**Calculated electron affinity, minimum direct gap and ionisation energy of films that contain bismuth**

Consider 13 films that contain bismuth. For each of them, electron affinity, minimum direct gap and ionisation energy were calculated with HSE06@PBE, using GPAW, and the results are collected in the table. All geometries come from an earlier relaxation with PBE.

| crystal | crystal structure | film | electron affinity (eV) | minimum direct gap (eV) | ionisation energy (eV) |
|---|---|---|---|---|---|
| Bi2SO2(101) | I4/mmm | 11.1 Å | 2.902 | 2.523 | 5.426 |
| BiSbSe3(100) | Pnma | 17.4 Å | 4.225 | 1.588 | 5.656 |
| NaBiTe2(11-20) | R-3m | 6.8 Å | 3.937 | 0.930 | 4.867 |
| AlGaBiSb(11-20) | – | 9 Å, Bi at the surface | 3.622 | 1.187 | 4.647 |
| Al4Ga6Bi5Sb5(11-20) | – | 9 Å, Bi at the surface | 3.472 | 1.284 | 4.481 |
| BiAsO4(001) | I4_1/a | 5.9 Å | 4.398 | 4.124 | 8.293 |
| CsBiF6(11-20) | R-3 | 12.4 Å | 6.387 | 5.015 | 11.394 |
| BiSeCl(010) | Pnma | 8.3 Å | 3.635 | 2.838 | 6.466 |
| Bi2Se3(001) | Pnma | 17.1 Å | 4.152 | 1.674 | 5.693 |
| BiSI(010) | Pnma | 6.2 Å | 3.787 | 2.403 | 6.167 |
| BiSb(11-20) | R3m | 6.7 Å | 4.190 | 0.885 | 4.681 |
| GaBiO3(001) | C2/m | 6.9 Å | 2.828 | 3.958 | 6.546 |
| Bi2Sb2Te3Se3(010) | Cm | 4.2 Å | 3.252 | 2.378 | 5.630 |

Next, set ionisation energy against minimum direct gap. On the whole, the crystals with a higher ionisation energy are those with a larger minimum direct gap. Bi2Se3(001) runs against this trend. Its ionisation energy is higher than that of Bi2SO2(101) (5.693 eV against 5.426 eV), yet its minimum direct gap is smaller (1.674 eV against 2.523 eV). Turning to NaBiTe2(11-20) and Al4Ga6Bi5Sb5(11-20), we meet another exception. The ionisation energy is higher for NaBiTe2(11-20) (4.867 eV) than for Al4Ga6Bi5Sb5(11-20) (4.481 eV), yet the minimum direct gap of NaBiTe2(11-20) is smaller, at 0.930 eV compared with 1.284 eV for Al4Ga6Bi5Sb5(11-20). If only the 3 crystals that contain oxygen are taken, the mean minimum direct gap is 3.535 eV. Without them it is 2.018 eV.